The table below lists the defect formation energy, maximum shift of a host atom and density of states near the Fermi level of 13 point defects in crystals that contain carbon, which I calculated with r2SCAN in the unnamed plane-wave code.

| crystal | crystal structure | defect | defect formation energy (eV) | max. shift of a host atom (Å) | DOS within 0.4 eV of the Fermi level (states/eV per atom) |
|---|---|---|---|---|---|
| Ta2WMoC4 | Amm2 | W-on-Ta antisite (site 1 of 2), cell of 24 atoms | 0.2 | 0.030 | 0.5 |
| Ti4Al2WC3 | R3m | W-on-Al antisite (next to 6 Al and 6 Ti), cell of 40 atoms | 2.4 | 0.042 | 0.4 |
| Ti2C | Fd-3m | O interstitial, cell of 25 atoms | −6.2 | 0.052 | 0.5 |
| TiTaNb2C4 | P2/m | Nb vacancy (site 1 of 2), cell of 31 atoms | 5.2 | 0.091 | 0.3 |
| HfTi2CN2 | I4/mmm | Ti-on-Hf antisite, cell of 30 atoms | −0.3 | 0.093 | 0.3 |
| Ta4Nb4CN3 | P3m1 | O interstitial, cell of 49 atoms | −2.8 | 0.103 | 0.4 |
| TiNbC2 | P4/mmm | C vacancy (next to 4 Nb and 2 Ti), cell of 31 atoms | 0.7 | 0.106 | 0.3 |
| Nb10Si6C | P-31m | Si-on-Nb antisite (site 1 of 3), cell of 34 atoms | 1.8 | 0.141 | 0.4 |
| TaSi5C6 | P3m1 | Si vacancy (site 2 of 5), cell of 47 atoms | 5.8 | 0.248 | 0.2 |
| ZrHf2C3 | P-3m1 | C interstitial, cell of 25 atoms | 4.2 | 0.306 | 0.1 |
| SnC | R3m | Sn vacancy (site 4 of 4), cell of 31 atoms | 6.0 | 0.325 | 0.2 |
| Si4GeC3 | P-4m2 | F interstitial, cell of 33 atoms | −1.8 | 1.416 | 0.1 |
| Si3GeSn2C4 | R3m | Kr interstitial, cell of 31 atoms | 6.8 | 1.548 | 0.1 |

The maximum shift of a host atom ranges from 0.030 Å for the W-on-Ta antisite in Ta2WMoC4 to 1.548 Å for the Kr interstitial in Si3GeSn2C4. As a rule in this table, a larger maximum shift of a host atom goes together with a lower density of states near the Fermi level. The Si-on-Nb antisite in Nb10Si6C and the Nb vacancy in TiTaNb2C4 go against this. The Si-on-Nb antisite in Nb10Si6C has the larger maximum shift of a host atom of the two, 0.141 Å compared with 0.091 Å, but its density of states near the Fermi level, 0.4 states/eV per atom, is higher than the 0.3 states/eV per atom of the Nb vacancy in TiTaNb2C4. Taking only the 4 crystals that contain silicon, I get a mean maximum shift of a host atom of 0.838 Å, against 0.128 Å for all other entries. All defects here are neutral. Energies refer to atoms exchanged with the pure elements.